Computed ionisation energy, band gap and electron affinity of sheets that contain sulfur

The ionisation energy, band gap and electron affinity of 8 sheets that contain sulfur were determined by HSE06@PBE calculations in GPAW and are presented below. All calculations were performed on structures previously relaxed at the r2SCAN+D3(BJ) level.

| crystal | form | ionisation energy (eV) | band gap (eV) | electron affinity (eV) |
|---|---|---|---|---|
| GaS | 4 layers | 6.19 | 2.51 | 3.678 |
| MoSeS | 4 layers | 5.26 | 1.49 | 3.768 |
| Pt2SnSe4S2 | single layer | 6.46 | 2.35 | 4.110 |
| Bi2Te2S | single layer | 5.72 | 1.42 | 4.298 |
| Hf2Se3S | single layer | 6.15 | 1.50 | 4.651 |
| ZrHf2Se2S4 | single layer | 6.48 | 1.80 | 4.676 |
| Hf3SeS5 | single layer | 6.74 | 2.06 | 4.676 |
| PtSnS4 | 2 layers | 6.64 | 1.84 | 4.798 |

Of all entries, Hf3SeS5 shows the highest ionisation energy, 6.74 eV, whereas the ionisation energy of MoSeS, 5.26 eV, is the lowest. With some exceptions, the crystals with a larger electron affinity also show a higher ionisation energy. A counterexample is given by Bi2Te2S and GaS. With an electron affinity of 4.298 eV, Bi2Te2S exceeds GaS (3.678 eV) in this respect, but its ionisation energy, 5.72 eV, is lower than the 6.19 eV found for GaS. Similarly, Hf2Se3S and Pt2SnSe4S2 depart from the trend: although the electron affinity of Hf2Se3S is larger (4.651 eV compared with 4.110 eV), its ionisation energy is lower (6.15 eV versus 6.46 eV).